### Films with (110) faces, electron affinity, minimum direct gap and mean nearest-neighbour distance

For 10 films with (110) faces, we calculated the electron affinity, minimum direct gap and mean nearest-neighbour distance with PBEsol, using Quantum ESPRESSO 7.5. The results are collected in the following table.

```
crystal,crystal structure,film,electron affinity (eV),minimum direct gap (eV),mean nearest-neighbour distance (Å)
BN(110),zinc blende,12.7 Å,4.3,2.9,1.53
KTi2AlO6(110),Amm2,6.4 Å,3.3,0.6,1.84
TiC(110),zinc blende,6.7 Å,3.5,0.5,1.96
GaInP2(110),I-42d,6.0 Å,4.8,0.8,2.38
NaCl(110),rock salt,15.8 Å,1.9,4.4,2.76
CaCl2(110),fluorite,11.7 Å,1.8,4.5,2.79
CaSe(110),rock salt,10.5 Å,2.7,1.6,2.87
BaCaTe2(110),–,"10 Å, Ca at the surface",3.1,1.7,3.18
SrTe(110),rock salt,11.7 Å,2.7,1.3,3.24
CsCl(110),rock salt,9.7 Å,1.2,4.4,3.32
```

Of all crystals here, BN(110) comes out with the smallest mean nearest-neighbour distance, 1.53 Å. At the other end is CsCl(110), with 3.32 Å. On the whole, a larger electron affinity tends to come with a smaller mean nearest-neighbour distance. This does not hold for BaCaTe2(110) and NaCl(110). The electron affinity of BaCaTe2(110) is larger (3.1 eV against 1.9 eV), but its mean nearest-neighbour distance of 3.18 Å is larger than the 2.76 Å of NaCl(110).